# Minimum optical phonon frequency and elastic constant C12 of crystals of space group R-3m that contain nitrogen

Below are 15 crystals of space group R-3m that contain nitrogen with their minimum optical phonon frequency and elastic constant C12. All values were calculated with MACE-MPA-0+D3(BJ) using MACE 0.3.16.

```
crystal    min. optical phonon at Γ (cm⁻¹)  C12 (GPa)
YScAl2N4                             117.0     150.01
NaN3                                 147.0      13.74
Li7Ag2N3                            −196.5      39.66
HfSi5N8                              120.9     138.99
YSc2In2N5                             74.6     117.77
Sc4GaN5                              101.6     123.52
SiC5N8                              −844.8     379.85
Sc4AlN5                              134.0     125.25
Li7Cu2N3                            −201.1      37.34
Y2AlIn2N5                             71.3     137.98
Sc3In2N5                              79.0     126.16
MgGeN2                               195.0     135.90
Li7Au2N3                            −212.9      37.88
Zr5SiN8                               50.5     152.94
YSc4N5                               118.2      83.40
```

Sorting by minimum optical phonon frequency does not bring the elastic constant C12 into any clear order. Moving one element down its group gives Li7Cu2N3 −201.1 cm⁻¹, Li7Ag2N3 −196.5 cm⁻¹, Li7Au2N3 −212.9 cm⁻¹, and the minimum optical phonon frequency does not change in one direction. The table gives phonon frequencies. Imaginary frequencies appear as negative values and show that the structure is not stable in this form.